The table lists the ionisation energy, surface energy, minimum direct gap and electron affinity of 9 films with (11-20) faces that contain nitrogen, calculated with r2SCAN in VASP.

| crystal | crystal structure | film | ionisation energy (eV) | surface energy (J/m²) | minimum direct gap (eV) | electron affinity (eV) |
|---|---|---|---|---|---|---|
| ScInN2(11-20) | R-3m | 14.8 Å | 4.306 | 2.3 | 0.808 | 3.5 |
| ScGaN2(11-20) | P3m1 | 6.7 Å | 4.568 | 1.5 | 2.386 | 2.2 |
| Ga2In2AsN3(11-20) | R3m | 5.3 Å | 5.145 | 1.0 | 0.671 | 4.6 |
| B2PN(11-20) | R3m | 7.2 Å | 5.202 | 0.6 | 1.215 | 4.7 |
| Al3GaP2N2(11-20) | P3m1 | 8.7 Å | 5.290 | 0.5 | 1.368 | 3.9 |
| Al3AsPN(11-20) | P3m1 | 7.3 Å | 5.514 | 0.4 | 1.725 | 3.8 |
| ZnGeN2(11-20) | R3m | 6.4 Å | 5.723 | 1.3 | 0.964 | 4.8 |
| GaAlN2(11-20) | R3m | 7.8 Å | 5.768 | 2.3 | 2.324 | 3.4 |
| NaCNO(11-20) | R3m | 8.6 Å | 6.376 | 0.3 | 5.138 | 1.3 |

In general, the minimum direct gap is smaller where the electron affinity is larger. Compared with ScInN2(11-20), B2PN(11-20) has a larger electron affinity (4.7 eV against 3.5 eV) and nevertheless a larger minimum direct gap (1.215 eV against 0.808 eV). The same deviation occurs for ZnGeN2(11-20) relative to Ga2In2AsN3(11-20). The larger electron affinity belongs to ZnGeN2(11-20) (4.8 eV vs. 4.6 eV), but its minimum direct gap is larger (0.964 eV vs. 0.671 eV).